### Computed band gaps of crystals of three elements

We run SCAN calculations in GPAW on 7 crystals of three elements and collect their band gaps in the table below. Unlike the other columns, the mean atomic mass follows from the formula rather than from the calculations.

| crystal | structure | mean atomic mass (u) | band gap (eV) |
|---|---|---|---|
| Na3GaF6 | Fm-3m | 25.27 | 6.3 |
| SiGeO4 | F-43m | 27.45 | 4.9 |
| B2AsP | P3m1 | 31.88 | 1.3 |
| Sc2GaN3 | P-3m1 | 33.61 | 1.2 |
| KNa2Sb | Heusler | 51.71 | 1.4 |
| YRh3B | Pm-3m | 81.69 | 0.0 |
| GeSnSe2 | P4/mmm | 87.32 | 0.0 |

Band gap and mean atomic mass tend to pull in opposite directions here: a larger band gap usually comes with a lower mean atomic mass. Not every pair follows it. KNa2Sb has a band gap of 1.4 eV and B2AsP one of 1.3 eV, but the mean atomic mass of KNa2Sb is 51.71 u, which is higher than the 31.88 u of B2AsP.